### Calculated mean nearest-neighbour distance and electronic permittivity for crystals that contain sodium

The numbers below are calculated, not measured: mean nearest-neighbour distance and electronic permittivity for 8 crystals that contain sodium, obtained with PBE in VASP 6.6.1.

| crystal | structure | mean nearest-neighbour distance (Å) | electronic relative permittivity |
|---|---|---|---|
| NaTiAgWO6 | R3 | 1.9754 | 6.4 |
| NaLaTi4Pb2O12 | P-42m | 2.0988 | 7.5 |
| NaSn2BiO6 | P4mm | 2.1276 | 4.8 |
| KNaTa2O6 | P4/mmm | 2.1609 | 5.3 |
| CsNaTa2O6 | P4/mmm | 2.1759 | 5.8 |
| Na3LiF4 | Pm-3m | 2.2907 | 1.9 |
| RbNa3H4 | Pm-3m | 2.6367 | 3.1 |
| K3NaSe2 | P-4m2 | 3.2540 | 3.5 |

Looking down the columns, crystals with a larger mean nearest-neighbour distance usually show a lower electronic permittivity. Compare CsNaTa2O6 with NaSn2BiO6. Although CsNaTa2O6 has the larger mean nearest-neighbour distance, 2.1759 Å against 2.1276 Å, its electronic permittivity of 5.8 is higher than that of NaSn2BiO6, 4.8.

Among the 5 crystals that contain oxygen, the mean electronic permittivity is 6.0. The remaining crystals give 2.8. Although NaLaTi4Pb2O12 and NaSn2BiO6 nearly match in mean nearest-neighbour distance (2.0988 Å, 2.1276 Å), their electronic permittivity values of 7.5 and 4.8 are clearly apart. Bear in mind that some of these crystals exist only on paper, and calculations of this kind cannot tell whether all of them can be made.